**Density of states near the Fermi level and maximum atomic spin moment of crystals that contain carbon**

The following table gives calculated density of states near the Fermi level and maximum atomic spin moment for 13 crystals that contain carbon. The calculations used PBE and were carried out with VASP 6.6.1. Prior to these calculations, all structures had been relaxed using PBEsol.

```
crystal    structure  DOS within 0.2 eV of the Fermi level (states/eV per atom)  max. spin moment of an atom (μB)
Ba2CdNiC6      Fm-3m                                                      1.180                              0.00
Ti3CN            R3m                                                      0.656                              0.15
TiSi2SnC2       P3m1                                                      0.412                              0.27
ZrCr3CN3        P3m1                                                      0.628                              0.40
LiTiCo6C2     P4/mmm                                                      0.613                              0.61
Ni8CN         P4/mmm                                                      1.464                              0.62
TiCo6AgC2     P4/mmm                                                      0.765                              0.98
Cr4C3N         Pm-3m                                                      0.851                              1.58
TaCrC2          R-3m                                                      0.490                              1.84
SrFeCO2       P4/mmm                                                      0.361                              2.04
Mn6AlNiC2     P4/mmm                                                      0.869                              2.46
Mn6AlCuC2     P4/mmm                                                      0.714                              2.66
Mn6AlAgC2     P4/mmm                                                      0.651                              3.02
```

These data do not suggest a clear dependence of the maximum atomic spin moment on the density of states near the Fermi level. Mn6AlAgC2 shows the largest maximum atomic spin moment in the set, 3.02 μB, while Ba2CdNiC6 shows the smallest, 0.00 μB.